## Density and phonon-limited resistivity at 300 K of crystals that contain aluminium

The table lists density and phonon-limited resistivity at 300 K for 10 crystals that contain aluminium, calculated with r2SCAN in the unnamed code.

```
crystal	structure	density (g/cm³)	resistivity from phonons at 300 K (μΩ cm)
Ta2Al3Ni	P6_3/mmc	9.5	17.8
Al2RuMo5	P-4m2	8.8	20.0
Al2RhIr	P4/mmm	10.9	5.5
TiAl5Ir	P4/mmm	5.5	19.1
Zr2AlSb3	P-4m2	7.0	30.9
TiAl2W5	P-4m2	13.8	76.5
Al4CoNi2Ir	Pmmm	8.2	11.7
TiTaAlC	P-6m2	7.9	20.8
Ti2Al2Cu2PtIr	P-4m2	9.8	75.8
Al2W5Mo	P-4m2	14.5	22.7
```

Phonon-limited resistivity at 300 K and density show no clear relation in this table.

The calculations leave open whether every crystal here can be made. Some exist only on paper.